## Table of formation energy, volume per atom and minimum direct gap for crystals that contain cadmium

Listed below are the calculated formation energy, volume per atom and minimum direct gap of 13 crystals that contain cadmium. All values come from PBE calculations carried out in VASP.

| crystal | formation energy (eV/atom) | volume per atom (Å³) | minimum direct gap (eV) |
|---|---|---|---|
| ZnBe10CdO12 (P1) | -2.3742 | 8.1 | 3.2 |
| CaBe6CdS8 (P-42m) | -0.9359 | 17.7 | 3.0 |
| Be4CdSe4S (Imm2) | -0.7517 | 18.8 | 2.8 |
| V2Cd2O7 (C2/m) | -1.9818 | 14.7 | 2.6 |
| Mg3CdO4 (C2/m) | -2.2385 | 10.7 | 2.6 |
| AlGaCdS4 (P2) | -0.8281 | 23.4 | 2.4 |
| Zn2CdS3 (I-4m2) | -0.7330 | 22.0 | 1.5 |
| Mg3Cd5Te8 (Amm2) | -0.6130 | 35.6 | 1.2 |
| GaCdS2Cl (P2/m) | -0.5275 | 24.1 | 0.7 |
| MgZn3Cd2O6 (R3) | -1.4715 | 13.8 | 0.7 |
| Cd3HgS4 (Cm) | -0.5047 | 26.3 | 0.6 |
| Cd7Se5S2 (R3m) | -0.6191 | 28.7 | 0.5 |
| Mg2Cd3O5 (R3m) | -1.6070 | 15.1 | 0.2 |

The volume per atom ranges from 8.1 Å³ for ZnBe10CdO12 to 35.6 Å³ for Mg3Cd5Te8. The table shows a tendency for the volume per atom to be larger in crystals whose formation energy is higher. The tendency does not hold for every pair. For GaCdS2Cl, the formation energy is higher than for Cd7Se5S2 (-0.5275 eV/atom and -0.6191 eV/atom), but the volume per atom is smaller (24.1 Å³ and 28.7 Å³). A further exception is Cd3HgS4. Its formation energy of -0.5047 eV/atom is higher than the -0.6130 eV/atom of Mg3Cd5Te8, yet its volume per atom, 26.3 Å³, is smaller than that of Mg3Cd5Te8 (35.6 Å³).